This table holds 6 films with (001) faces that contain silicon. The density of states near the Fermi level, surface energy and work function shown for each were calculated with r2SCAN in VASP.

<table>
<tr><th>crystal</th><th>crystal structure</th><th>film</th><th>DOS within 0.2 eV of the Fermi level (states/eV per atom)</th><th>surface energy (J/m²)</th><th>work function (eV)</th></tr>
<tr><td>CoPtSi2(001)</td><td>P2_1</td><td>4.7 Å</td><td>0.46</td><td>0.786</td><td>4.965</td></tr>
<tr><td>Ta2NbSi6(001)</td><td>C222</td><td>13.1 Å</td><td>0.61</td><td>2.548</td><td>4.192</td></tr>
<tr><td>HfMo2Si6(001)</td><td>C222</td><td>13.0 Å</td><td>0.36</td><td>2.113</td><td>4.178</td></tr>
<tr><td>HfNi2Si(001)</td><td>Pmma</td><td>18.1 Å</td><td>0.62</td><td>2.656</td><td>4.060</td></tr>
<tr><td>YbSi(001)</td><td>Cmcm</td><td>9.6 Å</td><td>0.24</td><td>0.974</td><td>3.527</td></tr>
<tr><td>LaRhSi(001)</td><td>P2_13</td><td>12.7 Å</td><td>0.56</td><td>1.433</td><td>3.226</td></tr>
</table>

A higher density of states near the Fermi level tends to come with a higher surface energy here, although the pattern is not strict. There are exceptions, such as CoPtSi2(001) and HfMo2Si6(001): CoPtSi2(001) has the higher density of states near the Fermi level (0.46 states/eV per atom against 0.36 states/eV per atom), yet its surface energy is lower (0.786 J/m² against 2.113 J/m²). Of all entries, HfNi2Si(001) has the highest surface energy, at 2.656 J/m², and CoPtSi2(001) the lowest, at 0.786 J/m².